This table holds calculated Fermi velocities for 13 crystals that contain gallium. The method is HSE06, and the program is the unnamed code. The geometries come from an earlier relaxation with r2SCAN, not from the method used for the values. Unlike the other columns, the mean atomic mass is taken from the formula alone.

| crystal | structure | mean Fermi velocity (×10⁵ m/s) | mean atomic mass (u) |
|---|---|---|---|
| AlGaRu2 | P4/mmm | 5.23 | 74.7 |
| GaSe | zinc blende | 4.68 | 74.3 |
| AlGaNi2 | Heusler | 10.08 | 53.5 |
| ZnGaCuIr | I-4m2 | 9.17 | 97.7 |
| AlGaRu2 | Heusler | 6.24 | 74.7 |
| GaCo | CsCl type | 3.68 | 64.3 |
| GaSe | P6_3/mmc | 7.16 | 74.3 |
| AlGaCo2 | P4/mmm | 3.41 | 53.6 |
| Sc2AlGa | P4/mmm | 5.06 | 46.7 |
| AlGaNi2 | P4/mmm | 9.69 | 53.5 |
| GaSe | rock salt | 10.05 | 74.3 |
| GaAgTe2 | P3m1 | 4.57 | 108.2 |
| Ti2GaN | R3m | 4.64 | 44.9 |

The Fermi velocity ranges from 3.41 ×10⁵ m/s for AlGaCo2 up to 10.08 ×10⁵ m/s for AlGaNi2 (Heusler). Sorting by mean atomic mass does not bring the Fermi velocity into any clear order. Same mean atomic mass within a small margin, 53.5 u for AlGaNi2 (Heusler) and 53.6 u for AlGaCo2, but a clear gap in Fermi velocity: 10.08 ×10⁵ m/s and 3.41 ×10⁵ m/s.